Formation energy and mean nearest-neighbour distance of crystals that contain cobalt

The following table contains calculated values of formation energy and mean nearest-neighbour distance for 13 crystals that contain cobalt. The calculations were carried out in UPET 0.3.1 with PET-OMat-S. It should be kept in mind that the mean atomic mass follows from the formula and is not a result of the calculations.

| crystal | structure | formation energy (eV/atom) | mean atomic mass (u) | mean nearest-neighbour distance (Å) |
|---|---|---|---|---|
| CoAg3 | Cu3Au type | 0.35 | 95.6 | 2.8520 |
| Cd3CoCu3Ag | P4mm | 0.15 | 86.8 | 2.6750 |
| CoRu7 | Amm2 | 0.05 | 95.8 | 2.6113 |
| NbAlCoRu | P4mm | −0.42 | 70.0 | 2.6107 |
| Al4Co2NiIr | P4/mmm | −0.68 | 59.6 | 2.5090 |
| MnCoRu2 | P3m1 | 0.09 | 79.0 | 2.4828 |
| Fe3Co7 | P3m1 | 0.05 | 58.0 | 2.4677 |
| Co3Ni | P-6m2 | 0.00 | 58.9 | 2.4632 |
| Al2CoIr | P2_1 | −0.62 | 76.3 | 2.4372 |
| CoCu2SnSe4 | C2 | −0.24 | 77.6 | 2.4300 |
| CoRu3Si4 | Pm | −0.54 | 59.3 | 2.3968 |
| CoAs | Cmc2_1 | −0.26 | 66.9 | 2.3829 |
| Co4SiGe | R-3m | −0.06 | 56.1 | 2.2876 |

The smallest mean nearest-neighbour distance in this set, 2.2876 Å, belongs to Co4SiGe, and the largest mean nearest-neighbour distance, 2.8520 Å, belongs to CoAg3. In general, the mean nearest-neighbour distance tends to be larger where the mean atomic mass is higher. This is a tendency, not a strict rule. The trend does not hold everywhere. Compared with Al4Co2NiIr, CoCu2SnSe4 has a higher mean atomic mass (77.6 u against 59.6 u), but its mean nearest-neighbour distance is smaller (2.4300 Å against 2.5090 Å).